# Calculated maximum zone-centre phonon frequency without LO shift and volume per atom for crystals that contain oxygen

This page collects calculated values of maximum zone-centre phonon frequency without LO shift and volume per atom for 9 crystals that contain oxygen. All calculations were carried out in UPET with PET-MAD-S 1.6.

```
crystal      structure  max. phonon at Γ, no LO shift (cm⁻¹)  volume per atom (Å³)
HfWO5           Pmn2_1                                   983                14.229
TaNb2VO10           Pm                                   968                13.482
CdO2              Pa-3                                   903                12.461
SiGe2SnO8         Immm                                   879                 9.649
LiNbO3            P4mm                                   782                12.588
MgZnO2           P-3m1                                   670                 9.506
Cu2PtO4         I4_1/a                                   647                10.719
CsAgO           I4/mmm                                   491                27.132
CdO        zinc blende                                   343                16.235
```

Among the crystals listed, CsAgO has the largest volume per atom, at 27.132 Å³, while MgZnO2 has the smallest, at 9.506 Å³. No clear relation between the volume per atom and the maximum zone-centre phonon frequency without LO shift is apparent in this table.